### Calculated outward shift of the neighbours and maximum shift of a host atom of germanium vacancies

The following table gives calculated values for the outward shift of the neighbours and maximum shift of a host atom of 15 germanium vacancies. The calculations were carried out in VASP 6.6.1 with PBE.

```
crystal,crystal structure,defect,mean outward shift of neighbours (Å),max. shift of a host atom (Å)
Ge3N4,Fd-3m,"Ge vacancy (4-fold site), cell of 27 atoms",0.29,0.303
Zn2GeSnO6,R3,"Ge vacancy, cell of 39 atoms",0.19,0.389
GeSnO4,I-4m2,"Ge vacancy, cell of 29 atoms",0.14,0.796
Si2GeN4,R3m,"Ge vacancy (4-fold site), cell of 27 atoms",0.14,0.155
SiGe2SnO8,Cmm2,"Ge vacancy (site 1 of 2), cell of 23 atoms",0.10,0.166
GeO2,P4_2/mnm,"Ge vacancy, cell of 23 atoms",0.09,0.108
CoGe,P2_13,"Ge vacancy, cell of 31 atoms",-0.04,0.152
Ti4Si3Ge,Fmmm,"Ge vacancy, cell of 31 atoms",-0.06,0.102
WMo3Si4Ge4,P4mm,"Ge vacancy (next to 5 Ge, 4 Mo and 1 W), cell of 23 atoms",-0.06,0.193
Ru4Si3Ge,R3,"Ge vacancy, cell of 31 atoms",-0.07,0.138
Si5Ge,P3m1,"Ge vacancy, cell of 23 atoms",-0.14,0.196
LaAlGe,I4_1md,"Ge vacancy, cell of 29 atoms",-0.25,0.294
Si2GeSn,Pmm2,"Ge vacancy, −2.4% biaxial strain in the (001) plane, cell of 31 atoms",-0.32,0.492
Si2GeSnC2,P3m1,"Ge vacancy, cell of 23 atoms",-0.44,0.483
Si3Ge5Sn2,R3m,"Ge vacancy (site 5 of 5), cell of 29 atoms",-0.54,2.282
```

Among these crystals, the maximum shift of a host atom is largest for the Ge vacancy in Si3Ge5Sn2 and smallest for the Ge vacancy in Ti4Si3Ge, with values of 2.282 Å and 0.102 Å respectively. In this table, maximum shift of a host atom and outward shift of the neighbours show no clear relation to each other. The 6 crystals that contain tin have a mean maximum shift of a host atom of 0.768 Å, while the others have a mean of 0.182 Å.